# Band gap and formation energy of crystals of space group Cm that contain oxygen

For 16 crystals of space group Cm that contain oxygen, the band gap and formation energy below were calculated with PBE using GPAW. The mean atomic mass is taken from the formula, not from any calculation.

```
crystal     mean atomic mass (u)  band gap (eV)  formation energy (eV/atom)
HfSi2GeO8                     36           3.05                       -2.38
Sc2TaNbO8                     41           3.09                       -3.02
BaSrZrRuO6                    51           0.00                       -2.40
Zr2HfGeO8                     47           3.40                       -2.94
In2SiGeO7                     40           2.26                       -1.88
SiO2                          20           5.54                       -2.68
Ca3Ti2SnO9                    32           2.88                       -2.76
Hg4B3SbO10                    62           1.50                       -1.26
Sc2TiSiO7                     25           4.00                       -3.19
HfGe2SnO8                     48           2.14                       -2.01
NbVMoO6                       37           0.00                       -2.20
MgZn4SnO6                     42           0.60                       -1.49
Tl6BiSbO6                    118           1.30                       -0.77
Cd4B3SbO10                    42           1.76                       -1.65
Zn4B3SbO10                    32           2.30                       -1.74
NaLaZr2O6                     44           3.47                       -3.17
```

A larger band gap tends to go with a lower formation energy. Zn4B3SbO10 and BaSrZrRuO6 run against the tendency. Zn4B3SbO10 has the larger band gap, 2.30 eV against 0.00 eV, yet the higher formation energy, -1.74 eV/atom against -2.40 eV/atom. Likewise, the band gap of Cd4B3SbO10 is larger than that of NbVMoO6 (1.76 eV against 0.00 eV), while its formation energy is higher (-1.65 eV/atom against -2.20 eV/atom).